The table below lists the distance to the site's neighbours and change in volume per atom of 10 point defects in crystals that contain carbon. All values were calculated with PBEsol in Quantum ESPRESSO.

```
crystal      crystal structure                      defect  mean distance to neighbours (Å)  change in volume (%)
ZrSiC2                    P3m1                     11.1% V                            1.931                  -2.2
TiC                zinc blende                     12.5% N                            2.003                  -1.3
Ti8Al4CN3                P-3m1                     11.1% O                            2.094                  -0.2
Hf3TiC4                   Pmmm  Ta-doped, cell of 32 atoms                            2.247                   0.4
Cr2Mo2CN3                 P3m1                       25% W                            2.142                   0.4
Ti7CN6                    R-3m                     16.7% O                            2.187                   0.6
HfSi4C5                    I-4   B-doped, cell of 40 atoms                            2.016                   1.1
Ti3Nb3Al2C4              P-3m1                    16.7% Hf                            2.279                   1.7
TaNbSi2C4                 P3m1  In-doped, cell of 32 atoms                            2.181                   2.7
SiC                zinc blende                    6.25% Br                            2.427                   4.3
```

On the whole, the crystals with the larger distance to the site's neighbours are also those with the larger change in volume per atom. Ta-doped Hf3TiC4 and B-doped HfSi4C5 form an exception. The distance to the site's neighbours of Ta-doped Hf3TiC4 (2.247 Å) is larger than that of B-doped HfSi4C5 (2.016 Å). Even so, the change in volume per atom of Ta-doped Hf3TiC4 (0.4 %) is smaller than that of B-doped HfSi4C5 (1.1 %). Among these crystals, SiC with 6.25% Br reaches the largest change in volume per atom. The crystal with the smallest change in volume per atom is ZrSiC2 with 11.1% V.